**Table of surface energy and mean nearest-neighbour distance: films that contain lead**

Listed below are 14 films that contain lead with their surface energy and mean nearest-neighbour distance. All values were calculated with PET-OMAD-S, using UPET 0.3.1.

| crystal | crystal structure | film | surface energy (J/m²) | mean nearest-neighbour distance (Å) |
|---|---|---|---|---|
| PbBr2(100) | rutile | 14.1 Å | 0.142 | 2.9095 |
| NaInPtPb(110) | F-43m | 9.7 Å | 0.280 | 2.8641 |
| SnPbSe2(11-20) | R-3m | 8.5 Å | 0.305 | 2.7896 |
| SnPb4S5(100) | I4/mmm | 8.5 Å | 0.329 | 2.7158 |
| Pb5Se2S3(11-20) | R-3m | 8.5 Å | 0.340 | 2.7714 |
| Pb6SeS5(10-10) | P-3m1 | 7.4 Å | 0.430 | 2.7244 |
| Pb2TeS(11-20) | R-3m | 10.9 Å | 0.471 | 2.8984 |
| Pb7SeS6(100) | C2/m | 8.6 Å | 0.472 | 2.7157 |
| SnPb4Te4Se(11-20) | R3m | 6.8 Å | 0.482 | 2.9086 |
| GePb(110) | zinc blende | 4.6 Å | 0.516 | 2.7279 |
| SnPb4Se5(11-20) | R-3m | 6.4 Å | 0.562 | 2.8131 |
| CaPbS2(11-20) | R-3m | 8.1 Å | 0.610 | 2.7194 |
| RhPb2(101) | I4/mcm | 11.0 Å | 0.664 | 2.7793 |
| CaCdPb(10-10) | P-62m | 6.7 Å | 0.766 | 3.0459 |

The mean nearest-neighbour distance ranges from 2.7157 Å for Pb7SeS6(100) to 3.0459 Å for CaCdPb(10-10). The surface energy and the mean nearest-neighbour distance appear unrelated across this table.